## Lattice parameter b and volume per atom in a set of crystals of space group Pmn2_1 that contain silicon

Below are the lattice parameter b and volume per atom of 8 crystals of space group Pmn2_1 that contain silicon. They were calculated with r2SCAN. The program was GPAW.

```
crystal,b (Å),volume per atom (Å³)
TiCoSiGe,5.701,13.4
ZrIr2MoSi2,6.479,15.0
NiRuSiGe,5.511,13.4
Cu2HgSiO4,5.171,12.1
CdCu2SiO4,5.229,11.9
TiPdSiGe,5.978,15.2
TiPtSiGe,6.019,15.7
ZrTiSi2,6.754,16.2
```

In most cases, the crystal with the larger lattice parameter b also has the larger volume per atom. ZrIr2MoSi2 and TiPdSiGe go against this tendency. The lattice parameter b of ZrIr2MoSi2 is larger, at 6.479 Å against 5.978 Å. Yet its volume per atom is smaller, at 15.0 Å³ against 15.2 Å³. The 4 crystals that contain titanium have a mean volume per atom of 15.1 Å³. The remaining crystals have a mean of 13.1 Å³. Among these crystals, the volume per atom is largest for ZrTiSi2 (16.2 Å³). It is smallest for CdCu2SiO4 (11.9 Å³).